This table gives calculated values, not measured ones: the surface energy and mean nearest-neighbour distance of 13 films with (110) faces, obtained with SevenNet-0 in SevenNet.

| crystal | crystal structure | film | surface energy (J/m²) | mean nearest-neighbour distance (Å) |
|---|---|---|---|---|
| Ru(110) | fcc | 9.4 Å | 3.33 | 2.53 |
| CrMoB2(110) | I4_1md | 5.4 Å | 2.63 | 2.00 |
| Co3NiB2(110) | Fmm2 | 5.4 Å | 2.20 | 2.04 |
| Ti2CN(110) | P4/mmm | 8.6 Å | 1.60 | 2.07 |
| MnRh(110) | CsCl type | 10.6 Å | 1.53 | 2.59 |
| ZnAl3FeNi3(110) | P4mm | 8.3 Å | 1.42 | 2.43 |
| ZrPtGe(110) | half-Heusler | 6.5 Å | 1.32 | 2.63 |
| MnNiAs(110) | half-Heusler | 8.0 Å | 1.15 | 2.39 |
| ZnGaNi2(110) | P4/mmm | 10.1 Å | 1.13 | 2.47 |
| ZrSiO4(110) | I4_1/amd | 7.1 Å | 1.13 | 1.74 |
| CdO(110) | zinc blende | 9.0 Å | 0.66 | 2.17 |
| AlSb(110) | zinc blende | 10.9 Å | 0.46 | 2.67 |
| LiGaS2(110) | I-42d | 4.0 Å | 0.31 | 2.35 |

In this table, the surface energy and the mean nearest-neighbour distance show no clear relation. A close match in surface energy (1.15 J/m² for MnNiAs(110), 1.13 J/m² for ZrSiO4(110)) comes with a clear difference in mean nearest-neighbour distance (2.39 Å for MnNiAs(110), 1.74 Å for ZrSiO4(110)). The largest mean nearest-neighbour distance belongs to AlSb(110) (2.67 Å), the smallest to ZrSiO4(110) (1.74 Å).